Calculated with PET-MAD-S 1.6 in UPET, the maximum shift of a host atom, defect formation energy and outward shift of the neighbours of 8 point defects in crystals that contain copper are collected in the table below.

| crystal | crystal structure | defect | max. shift of a host atom (Å) | defect formation energy (eV) | mean outward shift of neighbours (Å) |
|---|---|---|---|---|---|
| Cu | hcp | Cu vacancy, cell of 35 atoms | 0.03 | 1.177 | -0.025 |
| Cu3Au | Cu3Au type | Cu-on-Au antisite, cell of 32 atoms | 0.06 | 0.185 | -0.064 |
| Cu4SnP10 | R3m | Cu vacancy (3-fold site), cell of 29 atoms | 0.12 | 1.103 | -0.097 |
| Cu3Sn | P6_3/mmc | Cu-on-Sn antisite, cell of 24 atoms | 0.12 | 0.409 | -0.103 |
| AlGaCu2Se4 | I-4 | Ga vacancy, cell of 39 atoms | 0.14 | 2.518 | -0.119 |
| In2CuAgS4 | P-4m2 | Ag vacancy, cell of 31 atoms | 0.15 | 0.385 | -0.139 |
| CuSi2P3 | P3m1 | Cu vacancy, cell of 23 atoms | 0.20 | 1.039 | -0.162 |
| NaCuSe | P4/nmm | Se vacancy, cell of 23 atoms | 1.17 | 2.975 | -0.401 |

Where outward shift of the neighbours is larger, maximum shift of a host atom is usually smaller. Of all entries, the Cu vacancy in Cu has the largest outward shift of the neighbours at -0.025 Å, while the Se vacancy in NaCuSe has the smallest at -0.401 Å. Defect energies here are for neutral defects, with atoms exchanged with the pure elements.